Distance to the site's neighbours and change in volume per atom of point defects in crystals that contain nitrogen

I calculated the distance to the site's neighbours and change in volume per atom of 10 point defects in crystals that contain nitrogen with PBE, using CP2K, and the table lists the results.

| crystal | crystal structure | defect | mean distance to neighbours (Å) | change in volume (%) |
|---|---|---|---|---|
| WN2 | Fd-3m | C-doped, cell of 24 atoms | 1.92 | 0.99 |
| TaNb3N4 | Fmm2 | 8.33% B | 2.25 | 1.17 |
| Al2PN | P3m1 | 25% Sn, −2% biaxial strain in the (0001) plane | 2.71 | 6.60 |
| ZrHf5N6 | P2/m | 16.7% C | 2.27 | 1.31 |
| Hf2CN | C2/m | 25% O | 2.34 | 0.17 |
| WMoN2 | P6_3/mmc | 25% O | 2.40 | 17.40 |
| Cs3Y3N2 | P-62m | S-doped, cell of 24 atoms | 2.79 | 0.25 |
| ZrN | NiAs type | 12.5% Hf | 2.27 | -0.56 |
| Al2GaN3 | P6_3mc | 16.7% C | 2.02 | 1.85 |
| TaNb2N3 | P-6m2 | 16.7% O | 2.31 | 0.75 |

The distance to the site's neighbours does not follow the change in volume per atom in any clear way here. The largest change in volume per atom in the table belongs to WMoN2 with 25% O (17.40 %), the smallest to ZrN with 12.5% Hf (-0.56 %).